### Calculated work function, density of states near the Fermi level and maximum atomic spin moment for films with (100) faces

Below are work function, density of states near the Fermi level and maximum atomic spin moment of 13 films with (100) faces. All values come from PBEsol calculations in GPAW 26.7.0.

| crystal | crystal structure | film | work function (eV) | DOS within 0.2 eV of the Fermi level (states/eV per atom) | max. spin moment of an atom (μB) |
|---|---|---|---|---|---|
| NbVO4(100) | I-4m2 | 5.8 Å | 3.982 | 0.3 | 1.3 |
| TiNbO4(100) | I-4m2 | 3.9 Å | 3.986 | 0.4 | 0.0 |
| RbMnTe2(100) | I-4m2 | 8.6 Å | 3.997 | 0.4 | 3.8 |
| TaMnGe4(100) | C2/m | 16.5 Å | 4.568 | 0.5 | 1.8 |
| MnCrAl2Ge2(100) | – | 8 Å, Cr at the surface | 4.550 | 0.5 | 2.2 |
| FeP(100) | Pnma | 5.1 Å | 5.100 | 0.7 | 1.3 |
| Fe3NiP2(100) | Pmn2_1 | 3.5 Å | 4.698 | 0.9 | 2.1 |
| FeCo(100) | Cmmm | 6.9 Å | 4.178 | 1.0 | 2.9 |
| FeCoPt(100) | Imm2 | 5.3 Å | 4.639 | 1.1 | 3.0 |
| NiCu(100) | – | 8 Å, Cu at the surface | 5.172 | 1.2 | 0.3 |
| CoAgIr(100) | Imm2 | 5.4 Å | 4.458 | 1.2 | 2.0 |
| FeNi(100) | P4/nmm | 4.9 Å | 4.463 | 1.4 | 2.8 |
| Co2PtIr(100) | I-4m2 | 5.5 Å | 5.222 | 1.8 | 1.8 |

The maximum atomic spin moment varies without clear regard to the density of states near the Fermi level. The maximum atomic spin moment ranges from 0.0 μB for TiNbO4(100) to 3.8 μB for RbMnTe2(100).